## Calculated electronic permittivity and transverse speed of sound of crystals that contain aluminium

We calculated the electronic permittivity and transverse speed of sound of 12 crystals that contain aluminium with PBE, using VASP, and the results are given below.

```
crystal             electronic relative permittivity  transverse speed of sound (km/s)
ScAl2GaN4 (Pm)                                  5.55                              4.55
ScAlO3 (R-3)                                    4.15                              4.99
Ba2TaAlO6 (P4/mmm)                              4.90                              3.79
AlInO3 (R3m)                                    4.03                              3.92
GaAlP2 (P3m1)                                   9.29                              3.90
GaAlP2 (P-4m2)                                  9.34                              3.94
ScAl2GaO6 (R3)                                  4.01                              4.68
Ba2NbAlO6 (Fm-3m)                               4.88                              3.85
AlGaCu2O4 (C2/m)                                5.63                              3.50
AlGaB2N4 (Pm)                                   5.20                              5.56
Al5GaAsP5 (Pmm2)                                8.77                              4.06
ScAlGa2N4 (P-42m)                               6.02                              4.05
```

Across the table, the electronic permittivity gave no clear indication of the transverse speed of sound. The electronic permittivity of ScAl2GaN4 (5.55) was close to that of AlGaCu2O4 (5.63), yet their transverse speed of sound differed clearly, 4.55 km/s against 3.50 km/s. Taken as a group, the 3 crystals that contain nitrogen averaged 4.72 km/s in transverse speed of sound, the remaining ones 4.07 km/s.